# Density and bulk modulus of crystals that contain magnesium

Data: density and bulk modulus of 9 crystals that contain magnesium, each value calculated in SevenNet 0.13.0 with SevenNet-0.

| crystal | density (g/cm³) | bulk modulus (GPa) |
|---|---|---|
| Li2MgAg (Pmma) | 3.36 | 31.6 |
| Mg5CuO6 (Cm) | 3.42 | 121.5 |
| Mg2Sn (antifluorite) | 3.51 | 37.1 |
| MgTiO3 (R3c) | 3.78 | 151.3 |
| MgCu2SiSe2S2 (Fmm2) | 4.04 | 64.6 |
| Mg3ZnCdO5 (Cm) | 4.18 | 110.8 |
| MgCo2O3 (Imm2) | 4.30 | 108.2 |
| MgZn5Cd2Se8 (P3m1) | 4.90 | 50.8 |
| Mg3Bi2 (P-3m1) | 5.60 | 28.6 |

The bulk modulus does not follow the density in any evident way in this table. For Li2MgAg, the density is 3.36 g/cm³ and the bulk modulus is 31.6 GPa. For Mg5CuO6, these are 3.42 g/cm³ and 121.5 GPa. The density is nearly the same, the bulk modulus clearly is not. The density ranges from 3.36 g/cm³ for Li2MgAg to 5.60 g/cm³ for Mg3Bi2.